# Films that contain oxygen: mean nearest-neighbour distance and band gap

We ran PBE calculations in CP2K 2026.2 on 6 films that contain oxygen, and what you see in the table are the resulting mean nearest-neighbour distance and band gap.

```
crystal       crystal structure                     film  mean nearest-neighbour distance (Å)  band gap (eV)
CaO(001)                      –  14 Å, Ca at the surface                                2.388           3.31
Bi2SeO2(101)             I4/mmm                    3.7 Å                                2.330           1.55
NbO(110)                      –   8 Å, Nb at the surface                                2.071           0.00
SrRuO3(001)                Pnma                   11.1 Å                                2.069           0.00
HfO2(101)                     –    9 Å, O at the surface                                2.049           4.28
GeO2(001)                     –   7 Å, Ge at the surface                                1.844           0.50
```

The mean nearest-neighbour distance spans from 1.844 Å for GeO2(001) up to 2.388 Å for CaO(001). Mean nearest-neighbour distance and band gap don't seem to be connected in any clear way for these crystals. If you look at SrRuO3(001) and HfO2(101), the mean nearest-neighbour distance is close, 2.069 Å versus 2.049 Å, but the band gap is 0.00 eV versus 4.28 eV, which is a clear difference.